**Substitution energy and density of states near the Fermi level of nickel-doped crystals**

For 14 nickel-doped crystals, I ran PBEsol calculations in Quantum ESPRESSO 7.5 and collected the substitution energy and density of states near the Fermi level in the table below.

```
crystal  crystal structure                      defect  substitution energy (eV)  DOS within 0.4 eV of the Fermi level (states/eV per atom)
CoSi2             fluorite  Ni-doped, cell of 24 atoms                     0.057                                                      0.310
Ru                     fcc  Ni-doped, cell of 27 atoms                     0.165                                                      1.008
Au                     hcp  Ni-doped, cell of 36 atoms                     0.365                                                      0.385
Al4CuRh               I422  Ni-doped, cell of 24 atoms                     0.763                                                      0.394
V3Co                 Pm-3n  Ni-doped, cell of 32 atoms                     0.163                                                      1.001
MnCoTe        half-Heusler  Ni-doped, cell of 24 atoms                    -0.154                                                      0.391
Al3Pt2               P-3m1  Ni-doped, cell of 30 atoms                     1.093                                                      0.197
GaInTe2               R-3m  Ni-doped, cell of 28 atoms                     0.651                                                      0.323
IrRu                  R-3m  Ni-doped, cell of 32 atoms                     0.228                                                      0.940
ZrCo2          cubic Laves  Ni-doped, cell of 24 atoms                    -0.132                                                      1.212
Zr2Rh               I4/mcm  Ni-doped, cell of 24 atoms                     0.637                                                      1.223
MnBe2Co            Heusler  Ni-doped, cell of 32 atoms                    -0.292                                                      0.408
YCo2Ge2             I4/mmm  Ni-doped, cell of 25 atoms                    -0.044                                                      0.731
IrMo3                Pm-3n  Ni-doped, cell of 32 atoms                     0.498                                                      1.061
```

Of all entries, Ni-doped Al3Pt2 has the highest substitution energy (1.093 eV), while the substitution energy of Ni-doped MnBe2Co is lowest (-0.292 eV). There is no clear trend between the substitution energy and the density of states near the Fermi level here. Of these crystals, 6 contain cobalt. Their mean substitution energy is -0.067 eV, while the others have a mean of 0.550 eV. Only neutral defects are considered, with the pure elements as the source and sink of atoms.